Computed maximum gap near the Fermi level, distance to the site's neighbours and substitution energy for indium-doped crystals

For 15 indium-doped crystals, the table lists the maximum gap near the Fermi level, distance to the site's neighbours and substitution energy as computed with PBEsol. I ran all calculations in VASP.

| crystal | crystal structure | defect | max. gap near the Fermi level (eV) | mean distance to neighbours (Å) | substitution energy (eV) |
|---|---|---|---|---|---|
| MgCdS2 | R-3m | In-doped, cell of 28 atoms | 1.11 | 2.69 | 0.44 |
| GaP | wurtzite | In-doped, cell of 36 atoms | 1.25 | 2.50 | 0.57 |
| CdSiAs2 | I-42d | In-doped, cell of 32 atoms | 0.40 | 2.66 | 0.65 |
| BaSi2 | Pnma | In-doped, cell of 24 atoms | 0.34 | 2.80 | 0.67 |
| Al2AsP | P3m1 | In-doped, cell of 36 atoms | 1.54 | 2.56 | 0.74 |
| ZnCdTe2 | P3m1 | In-doped, cell of 36 atoms | 0.56 | 2.88 | 0.99 |
| Zn3CdTe2Se2 | Pm | In-doped, cell of 32 atoms | 0.47 | 2.81 | 1.14 |
| ZnBeSi2As4 | I-4 | In-doped, cell of 32 atoms | 1.03 | 2.58 | 1.18 |
| ZnCdSnO4 | Imma | In-doped, cell of 28 atoms | 0.52 | 2.20 | 1.62 |
| Si2SnO6 | C2 | In-doped, cell of 36 atoms | 3.18 | 2.03 | 2.39 |
| ZnAl2O4 | spinel | In-doped, cell of 28 atoms | 3.12 | 2.08 | 2.62 |
| AlN | wurtzite | In-doped, cell of 36 atoms | 3.60 | 2.10 | 3.50 |
| MgZnO2 | Cm | In-doped, cell of 24 atoms | 1.03 | 2.11 | 3.54 |
| SiC | zinc blende | In-doped, cell of 32 atoms | 1.26 | 2.14 | 4.26 |
| BaSrTiSnO6 | I-4 | In-doped, cell of 40 atoms | 3.07 | 2.11 | 7.04 |

As a rule, though not without exceptions, the crystals with a larger distance to the site's neighbours are those whose maximum gap near the Fermi level is smaller. Compare In-doped Al2AsP and In-doped MgZnO2. The distance to the site's neighbours of In-doped Al2AsP is larger (2.56 Å against 2.11 Å), but its maximum gap near the Fermi level is larger (1.54 eV against 1.03 eV), contrary to the tendency. Of all entries, In-doped AlN has the largest maximum gap near the Fermi level (3.60 eV) and In-doped BaSi2 the smallest (0.34 eV). Among the crystals, 3 contain aluminium. Their mean maximum gap near the Fermi level is 2.75 eV, compared with 1.19 eV for the others. Although the distance to the site's neighbours of In-doped ZnAl2O4 (2.08 Å) is close to that of In-doped MgZnO2 (2.11 Å), their maximum gaps near the Fermi level differ markedly, at 3.12 eV and 1.03 eV. Defect energies are given for neutral defects, with atoms exchanged with the pure elements.